Using the unnamed code with r2SCAN, we calculated the substitution energy and density of states near the Fermi level of 7 germanium-doped crystals that contain silicon. The results are tabulated here.

```json
[
  {"crystal": "TiPt3Si4", "crystal structure": "Pm", "defect": "Ge-doped, cell of 32 atoms", "substitution energy (eV)": 0.29, "DOS within 0.4 eV of the Fermi level (states/eV per atom)": 0.44},
  {"crystal": "Nb3Si", "crystal structure": "Pm-3n", "defect": "Ge-doped, cell of 32 atoms", "substitution energy (eV)": 0.29, "DOS within 0.4 eV of the Fermi level (states/eV per atom)": 1.02},
  {"crystal": "CoNi3MoSi7", "crystal structure": "R3m", "defect": "Ge-doped, cell of 36 atoms", "substitution energy (eV)": 0.57, "DOS within 0.4 eV of the Fermi level (states/eV per atom)": 0.41},
  {"crystal": "TiMoSi", "crystal structure": "Ima2", "defect": "Ge-doped, cell of 24 atoms", "substitution energy (eV)": 0.73, "DOS within 0.4 eV of the Fermi level (states/eV per atom)": 0.70},
  {"crystal": "CoNiSi4", "crystal structure": "P4/nmm", "defect": "Ge-doped, cell of 48 atoms", "substitution energy (eV)": 0.74, "DOS within 0.4 eV of the Fermi level (states/eV per atom)": 0.18},
  {"crystal": "Ta2Si", "crystal structure": "Ibam", "defect": "Ge-doped, −1% biaxial strain in the (100) plane, cell of 24 atoms", "substitution energy (eV)": 0.92, "DOS within 0.4 eV of the Fermi level (states/eV per atom)": 0.52},
  {"crystal": "FeSi", "crystal structure": "CsCl type", "defect": "Ge-doped, cell of 32 atoms", "substitution energy (eV)": 1.44, "DOS within 0.4 eV of the Fermi level (states/eV per atom)": 0.44}
]
```

With 1.02 states/eV per atom, the density of states near the Fermi level of Ge-doped Nb3Si is the highest in the set. At the other end, Ge-doped CoNiSi4 has 0.18 states/eV per atom. In this set, density of states near the Fermi level and substitution energy appear unrelated.

Defect energies are for neutral defects, with atoms exchanged with the pure elements.